The table lists the density and volume per atom of 8 crystals that contain phosphorus, calculated with LDA in SIESTA 5.4.2. Mean atomic masses were determined from the formulae and are not outputs of the calculations. Volumes calculated with LDA are usually slightly smaller than measured ones. The densities are therefore slightly too high.

| crystal | structure | density (g/cm³) | mean atomic mass (u) | volume per atom (Å³) |
|---|---|---|---|---|
| In3As2P | Imm2 | 5.4 | 87.55 | 26.9 |
| In5SbAs2P2 | R3m | 5.4 | 90.77 | 27.9 |
| AgAu2PSe4 | I-42m | 7.3 | 106.08 | 24.2 |
| Zn3SbP | Pmm2 | 5.8 | 69.77 | 20.1 |
| Cd2PI | P3m1 | 5.4 | 95.67 | 29.6 |
| FeP | I4/mmm | 6.0 | 43.41 | 12.0 |
| Li3PO4 | Pmn2_1 | 2.6 | 14.47 | 9.3 |
| Sc2ZrRu3P3 | Amm2 | 7.3 | 64.14 | 14.5 |

The density and the mean atomic mass do not appear to be related in any clear way here.